Calculated mean nearest-neighbour distance and density of crystals of space group P-6m2

The entries in the table are the mean nearest-neighbour distance and density of 8 crystals of space group P-6m2, computed with PET-OMat-S in UPET. No calculation enters the mean atomic mass. It follows from the formula of each crystal.

```
crystal      mean nearest-neighbour distance (Å)  mean atomic mass (u)  density (g/cm³)
SiCO4                                     1.4311                 17.35              2.1
Sc2Ni2N3Cl3                               2.1683                 35.57              3.9
Cu3SbP                                    2.2955                 68.67              6.0
SrPbP                                     3.0699                108.60              6.0
Zr2HfN3                                   2.2848                 67.16              9.3
In2Co2AgAu                                2.6300                108.72             10.5
Co2PdIrGe2                                2.4996                 93.63             11.4
HfGaAu                                    2.6991                148.39             13.5
```

- Of the crystals listed, SrPbP has the largest mean nearest-neighbour distance, 3.0699 Å, and SiCO4 the smallest, 1.4311 Å.
- The mean nearest-neighbour distance and the mean atomic mass go roughly hand in hand: a larger mean nearest-neighbour distance usually comes with a higher mean atomic mass.
- SrPbP and In2Co2AgAu show that the rule can fail. The mean nearest-neighbour distance is larger for SrPbP (3.0699 Å) than for In2Co2AgAu (2.6300 Å), whereas the mean atomic mass is lower for SrPbP (108.60 u) than for In2Co2AgAu (108.72 u).

These results say nothing about whether all of the crystals can be made. A number of them exist only on paper.